Computed maximum zone-centre phonon frequency without LO shift and Poisson's ratio of crystals that contain vanadium

Calculations with PET-OMat-S in UPET 0.3.1 gave the maximum zone-centre phonon frequency without LO shift and Poisson's ratio of 11 crystals that contain vanadium, which are listed in the table.

\begin{tabular}{lrr}
\hline
crystal & max. phonon at Γ, no LO shift (cm⁻¹) & Poisson's ratio \\
\hline
VMoN2 (Pmm2) & 607 & 0.267 \\
Li2VO3 (Cc) & 693 & 0.199 \\
VCr3C4 (Pmmm) & 695 & 0.227 \\
VSn3S8 (R-3m) & 308 & 0.241 \\
GdV2Ge2 (I4/mmm) & 289 & 0.311 \\
Mg4VN4 (P-43m) & 591 & 0.250 \\
V2Se5 (Pbam) & 302 & 0.268 \\
Ta4V6SiPb (P-3m1) & 406 & 0.330 \\
ZrTiVSi6 (P2) & 395 & 0.222 \\
V2Pd2Si3Ge (Pm) & 396 & 0.291 \\
YVO3 (cubic perovskite) & 733 & 0.347 \\
\hline
\end{tabular}

The table showed no evident trend linking the Poisson's ratio to the maximum zone-centre phonon frequency without LO shift. YVO3 came out with the highest maximum zone-centre phonon frequency without LO shift (733 cm⁻¹), while GdV2Ge2 had the lowest (289 cm⁻¹).